**Sheets that contain zirconium: work function and mean nearest-neighbour distance**

Take 16 sheets that contain zirconium. Their work function and mean nearest-neighbour distance, as listed below, were obtained from LDA calculations in VASP.

\begin{tabular}{lrr}
\hline
crystal & work function (eV) & mean nearest-neighbour distance (Å) \\
\hline
ZrSiTe & 4.97 & 2.75 \\
ZrTiSe4 & 5.55 & 2.56 \\
ZrSnTe2SeS & 5.61 & 2.66 \\
ZrSnSe2S2 & 6.06 & 2.59 \\
ZrMoS4 & 6.33 & 2.42 \\
ZrSnSe3S & 6.03 & 2.59 \\
ZrSnSeS3 & 6.21 & 2.53 \\
ZrSnTe4 & 5.37 & 2.88 \\
ZrTiSn2Te8 & 5.22 & 2.79 \\
ZrHfSe10 & 5.17 & 2.54 \\
Zr2VSe6 & 5.60 & 2.54 \\
Zr2PtSnTe8 & 5.01 & 2.76 \\
Zr2TiSe6 & 5.49 & 2.57 \\
ZrHf3Te4Se4 & 5.03 & 2.70 \\
ZrTeSe & 5.13 & 2.72 \\
ZrTe2 & 5.12 & 2.86 \\
\hline
\end{tabular}

ZrSnTe4 has the largest mean nearest-neighbour distance here, 2.88 Å. ZrMoS4 has the smallest, 2.42 Å. The work function and the mean nearest-neighbour distance tend to go opposite ways. A larger work function usually comes with a smaller mean nearest-neighbour distance. There can be exceptions. Compare ZrSnTe2SeS with ZrHfSe10. The work function is 5.61 eV for ZrSnTe2SeS and 5.17 eV for ZrHfSe10. The mean nearest-neighbour distance is 2.66 Å for ZrSnTe2SeS and 2.54 Å for ZrHfSe10. So here the trend breaks, since the mean nearest-neighbour distance of ZrSnTe2SeS is larger.